### Computed longitudinal speed of sound, Young's modulus, lattice parameter a and Debye temperature of selected crystals of space group P-4m2

For 8 crystals of space group P-4m2, the longitudinal speed of sound, Young's modulus, lattice parameter a and Debye temperature were calculated with SIESTA at the PBEsol+D3(BJ) level and are given in the table.

| crystal | longitudinal speed of sound (km/s) | Young's modulus (GPa) | a (Å) | elastic Debye temperature (K) |
|---|---|---|---|---|
| MgCdTe2 | 3.346 | 30 | 4.554 | 154.4 |
| HgCdSe2 | 3.353 | 33 | 4.279 | 143.5 |
| ZnHgSe2 | 3.659 | 45 | 4.107 | 172.9 |
| MgCdSe2 | 3.963 | 38 | 4.256 | 194.5 |
| In2AsP | 4.422 | 76 | 4.220 | 262.9 |
| MgCdS2 | 4.859 | 45 | 4.065 | 251.0 |
| CdZnS2 | 4.981 | 65 | 3.909 | 270.0 |
| Ga2AsP | 5.415 | 118 | 3.920 | 374.1 |

With 118 GPa, Ga2AsP has the highest Young's modulus in the table, while MgCdTe2 has the lowest, 30 GPa. A higher Young's modulus usually goes together with a higher Debye temperature in this table. This does not hold for HgCdSe2 and MgCdTe2: HgCdSe2 has the higher Young's modulus of the two, 33 GPa compared with 30 GPa, while its Debye temperature of 143.5 K is lower than the 154.4 K of MgCdTe2. For MgCdS2 45 GPa, MgCdSe2 38 GPa, MgCdTe2 30 GPa, where only one element changes down its group, the Young's modulus becomes smaller at every step.